This table gathers calculated change in volume per atom and distance to the site's neighbours for 6 point defects in crystals that contain aluminium. The calculations were done in MACE with MACE-MPA-0+D3(BJ).

```
crystal	crystal structure	defect	change in volume (%)	mean distance to neighbours (Å)
Al4CdP4Se	R3m	As-doped, cell of 40 atoms	-0.03	2.51
ScAlO3	R3c	25% Co	1.36	1.95
AlGaIn2Te4	P3m1	Zn-doped, cell of 32 atoms	0.49	2.64
Al2GaInSb4	P-4m2	3.12% Ge	-0.54	2.55
GaAlP2	P3m1	Cd-doped, cell of 36 atoms	1.41	2.52
AlInAsP	R3m	Ge-doped, cell of 28 atoms	0.14	2.47
```

Zn-doped AlGaIn2Te4 has the largest distance to the site's neighbours here, 2.64 Å, while ScAlO3 with 25% Co has the smallest distance to the site's neighbours, 1.95 Å. We see no clear link between the change in volume per atom and the distance to the site's neighbours among these crystals. The 3 crystals that contain gallium have a mean distance to the site's neighbours of 2.57 Å, the others one of 2.31 Å.